## Table of density, electron–phonon coupling constant, c-axis phonon-limited resistivity at 300 K and Drude plasma energy for crystals of space group I4_1/amd

10 crystals of space group I4_1/amd listed. Their density, electron–phonon coupling constant, c-axis phonon-limited resistivity at 300 K and Drude plasma energy were calculated with r2SCAN, run in the unnamed code.

```
crystal  density (g/cm³)  electron–phonon coupling λ  c-axis phonon-limited resistivity at 300 K (μΩ cm)  Drude plasma energy (eV)
Si                 3.060                         0.9                                                10.2                    10.624
Sc2N               3.602                         0.6                                                77.3                     2.459
Sc2O               3.781                         0.3                                                40.1                     2.592
TiAl               3.831                         0.2                                                21.8                     2.881
LaSi2              4.945                         0.5                                                22.5                     4.969
NbAl               5.926                         0.4                                                14.5                     4.475
LaGa2              6.472                         0.8                                                65.3                     3.864
NbB2               6.882                         0.7                                                10.0                     8.229
MoB2               7.506                         1.5                                                56.0                     7.220
TaB2              12.320                         0.8                                                 9.8                     8.904
```

As c-axis phonon-limited resistivity at 300 K goes up, Drude plasma energy mostly goes down. A few rows do not fit. Not all pairs follow. For MoB2, c-axis phonon-limited resistivity at 300 K is 56.0 μΩ cm and Drude plasma energy is 7.220 eV. For TiAl, c-axis phonon-limited resistivity at 300 K is 21.8 μΩ cm and Drude plasma energy is 2.881 eV. So the higher c-axis phonon-limited resistivity at 300 K comes with the higher Drude plasma energy here. Split the table. The 3 crystals that contain boron have a mean Drude plasma energy of 8.118 eV. The remaining ones have 4.552 eV.